Density of states near the Fermi level, formation energy and lattice parameter a for a set of crystals of space group P4/mmm that contain silicon

The table below lists the density of states near the Fermi level, formation energy and lattice parameter a of 7 crystals of space group P4/mmm that contain silicon, as calculated with LAK in VASP.

```json
[
  {"crystal": "CoPtSi4", "DOS within 0.2 eV of the Fermi level (states/eV per atom)": 0.198, "formation energy (eV/atom)": -0.281, "a (Å)": 3.84},
  {"crystal": "CoNiSi4", "DOS within 0.2 eV of the Fermi level (states/eV per atom)": 0.177, "formation energy (eV/atom)": -0.230, "a (Å)": 3.80},
  {"crystal": "CoPdSi4", "DOS within 0.2 eV of the Fermi level (states/eV per atom)": 0.216, "formation energy (eV/atom)": -0.093, "a (Å)": 3.78},
  {"crystal": "FeNiSi4", "DOS within 0.2 eV of the Fermi level (states/eV per atom)": 0.371, "formation energy (eV/atom)": -0.046, "a (Å)": 3.80},
  {"crystal": "ZrNiSi2", "DOS within 0.2 eV of the Fermi level (states/eV per atom)": 0.468, "formation energy (eV/atom)": -0.318, "a (Å)": 3.95},
  {"crystal": "CoIrSi4", "DOS within 0.2 eV of the Fermi level (states/eV per atom)": 0.281, "formation energy (eV/atom)": -0.320, "a (Å)": 3.82},
  {"crystal": "HfNiSi2", "DOS within 0.2 eV of the Fermi level (states/eV per atom)": 0.444, "formation energy (eV/atom)": -0.275, "a (Å)": 3.91}
]
```

The lattice parameter a ranges from 3.78 Å for CoPdSi4 to 3.95 Å for ZrNiSi2. For most pairs of crystals in the table, the one with the larger lattice parameter a has the lower formation energy. HfNiSi2 and CoIrSi4 illustrate that the relation is not strict: HfNiSi2 has the larger lattice parameter a of the two (3.91 Å against 3.82 Å), yet the higher formation energy (-0.275 eV/atom against -0.320 eV/atom).